For 8 gallium vacancies, I calculated the maximum gap near the Fermi level and maximum atomic spin moment with HSE06 in VASP 6.6.1, and the results are in the table below. Relaxation of the structures was done earlier, with PBE.

```
crystal    crystal structure                                                                                defect  max. gap near the Fermi level (eV)  max. spin moment of an atom (μB)
Ga2Te2S                   Cc                                   Ga vacancy (next to 1 S and 3 Te), cell of 39 atoms                                0.85                              0.20
GaN                rock salt                                                          Ga vacancy, cell of 31 atoms                                0.93                              0.22
GaTe                       –                                                   Ga vacancy, sheet, cell of 35 atoms                                0.98                              0.17
GaSe                       –                                                   Ga vacancy, sheet, cell of 35 atoms                                1.29                              0.04
ScAlGa2N4                R3m  Ga vacancy (site 2 of 2), +0.8% biaxial strain in the (0001) plane, cell of 31 atoms                                1.48                              0.40
ScAlGaN3                P3m1                                                          Ga vacancy, cell of 23 atoms                                1.88                              0.33
GaInS2                     –                                                   Ga vacancy, sheet, cell of 35 atoms                                1.91                              0.07
GaS                        –                                                   Ga vacancy, sheet, cell of 35 atoms                                2.13                              0.18
```

Of all the crystals here, the Ga vacancy in GaS has the largest maximum gap near the Fermi level (2.13 eV) and the Ga vacancy in Ga2Te2S the smallest (0.85 eV). No clear link shows up between the maximum gap near the Fermi level and the maximum atomic spin moment in this set.